**Maximum atomic spin moment and maximum gap near the Fermi level for a set of bismuth-doped crystals**

This table contains 9 bismuth-doped crystals together with their maximum atomic spin moment and maximum gap near the Fermi level, each calculated with PBE as implemented in VASP.

```
crystal    crystal structure                                                               defect  max. spin moment of an atom (μB)  max. gap near the Fermi level (eV)
CaF2                    Pnma                                           Bi-doped, cell of 24 atoms                             0.455                                 4.1
KSrCO3F                 Amm2  Bi-doped, +2% biaxial strain in the (11-20) plane, cell of 28 atoms                             0.414                                 2.6
MgTe             zinc blende                                           Bi-doped, cell of 32 atoms                             0.268                                 1.7
Si3N4                   P31c                                           Bi-doped, cell of 28 atoms                             0.226                                 2.0
Sr2TiSnO6               I4/m                                           Bi-doped, cell of 40 atoms                             0.189                                 1.5
ZnSiN2                Pna2_1                                           Bi-doped, cell of 32 atoms                             0.182                                 1.2
HfGeO4                I4_1/a                                           Bi-doped, cell of 24 atoms                             0.175                                 2.3
SiSeS                      –                                    Bi-doped, sheet, cell of 36 atoms                             0.160                                 0.6
WSeS                       –                                    Bi-doped, sheet, cell of 36 atoms                             0.147                                 1.4
```

The largest maximum gap near the Fermi level in the table is found for Bi-doped CaF2, with 4.1 eV. The smallest maximum gap near the Fermi level is that of Bi-doped SiSeS, with 0.6 eV. For most pairs of crystals in the table, the one with the larger maximum gap near the Fermi level also has the larger maximum atomic spin moment.

An exception is Bi-doped HfGeO4: its maximum gap near the Fermi level is larger than that of Bi-doped MgTe (2.3 eV against 1.7 eV), yet its maximum atomic spin moment is smaller (0.175 μB against 0.268 μB). Averaged over the 3 crystals that contain silicon, the maximum gap near the Fermi level is 1.3 eV, while the other crystals give a mean of 2.3 eV.